## Table of transverse speed of sound, elastic constant C12 and shear modulus for crystals that contain aluminium

We calculated the transverse speed of sound, elastic constant C12 and shear modulus of 12 crystals that contain aluminium with PBE in CP2K 2026.2. The results are collected in the table below.

```
crystal    structure  transverse speed of sound (km/s)  C12 (GPa)  shear modulus (GPa)
Li2AlPb       P4/mmm                              1.79        3.2                 16.9
AlTlSb2        P-4m2                              1.85       19.1                 19.4
Al3SbAs2       I-4m2                              3.09       22.0                 36.2
AlB2P3         I-4m2                              5.94       28.1                 95.2
Al2InP3         P3m1                              3.59       46.2                 41.1
Al3Ni     Cu3Au type                              2.95       72.0                 35.5
AlBPN           P3m1                              6.32       74.7                118.1
Sc4Al3Ru       Im-3m                              3.73       75.7                 56.3
Al2Ru         I4/mmm                              4.46      107.7                122.1
AlPd       CsCl type                              2.59      136.8                 50.8
ScAlO3           R3m                              5.04      141.3                 95.3
AlRu2Mo      Heusler                              3.00      207.4                 85.0
```

The table shows a tendency for the elastic constant C12 to increase with the shear modulus. Some crystals do not fit this tendency. Compare AlB2P3 and AlPd. AlB2P3 has the higher shear modulus, 95.2 GPa against 50.8 GPa. Its elastic constant C12, however, is lower: 28.1 GPa against 136.8 GPa. AlBPN and AlRu2Mo break the tendency too. The shear modulus of AlBPN is higher, at 118.1 GPa compared with 85.0 GPa for AlRu2Mo, but its elastic constant C12 is lower, at 74.7 GPa compared with 207.4 GPa. Although AlB2P3 and ScAlO3 are almost equal in shear modulus (95.2 GPa, 95.3 GPa), they differ clearly in elastic constant C12 (28.1 GPa, 141.3 GPa). Split the table in two groups. The 3 crystals that contain ruthenium have a mean elastic constant C12 of 130.3 GPa, and all others have a mean of 60.4 GPa.